For 13 films with (001) faces that contain bismuth, we collect here the mean nearest-neighbour distance and surface energy as obtained from PBEsol calculations carried out in GPAW.

| crystal | crystal structure | film | mean nearest-neighbour distance (Å) | surface energy (J/m²) |
|---|---|---|---|---|
| YBi(001) | rock salt | 18.7 Å | 3.086 | 0.57 |
| CaBi2(001) | Cmcm | 4.5 Å | 3.064 | 0.57 |
| InBi(001) | P4/nmm | 9.8 Å | 3.048 | 0.30 |
| LuBi(001) | rock salt | 12.3 Å | 3.033 | 0.58 |
| GaInBi2(001) | P-4m2 | 9.6 Å | 2.972 | 0.29 |
| ScBi(001) | rock salt | 11.9 Å | 2.933 | 0.57 |
| PtBi2(001) | Pa-3 | 6.7 Å | 2.684 | 0.69 |
| ZnBi(001) | Pbca | 8.3 Å | 2.614 | 0.22 |
| CdBiS2Cl(001) | Pnma | 18.8 Å | 2.571 | 0.47 |
| GaRu2Bi(001) | P2_1 | 10.1 Å | 2.567 | 1.01 |
| BiS2(001) | C2/m | 22.0 Å | 2.439 | 0.21 |
| BiAsO4(001) | I4_1/a | 11.6 Å | 1.834 | 0.55 |
| BiVO4(001) | I4_1/a | 5.8 Å | 1.810 | 0.35 |

In terms of surface energy, the table spans from BiS2(001), at 0.21 J/m², up to GaRu2Bi(001), at 1.01 J/m². Within this table, the mean nearest-neighbour distance and the surface energy show no clear relation to each other. Although the mean nearest-neighbour distance of CdBiS2Cl(001) (2.571 Å) is close to that of GaRu2Bi(001) (2.567 Å), the surface energy is quite different: 0.47 J/m² for CdBiS2Cl(001) against 1.01 J/m² for GaRu2Bi(001).